Calculated values of the formation energy, mean nearest-neighbour distance and effective hole mass are given below for 7 crystals that contain sulfur. They were obtained with HSE06, using VASP.

\begin{tabular}{lrrrr}
\hline
crystal & structure & formation energy (eV/atom) & mean nearest-neighbour distance (Å) & hole mass (mₑ) \\
\hline
Al3GaTe2S4 & Cm & -0.920 & 2.3374 & 1.69 \\
Cu2HgSnSe2S2 & Fmm2 & -0.388 & 2.4106 & 0.85 \\
CuAgSb2S4 & Pmn2\_1 & -0.255 & 2.3961 & 1.27 \\
HfCd2Cu4SnS8 & Amm2 & -0.707 & 2.3777 & 0.59 \\
Al2TeS2 & I4\_1md & -1.001 & 2.3352 & 1.73 \\
KGaS2 & I-42d & -1.108 & 2.4983 & 0.82 \\
InCd2CuS4 & I-42m & -0.677 & 2.4266 & 0.52 \\
\hline
\end{tabular}

The values of the formation energy are scattered without apparent order when they are set against the effective hole mass.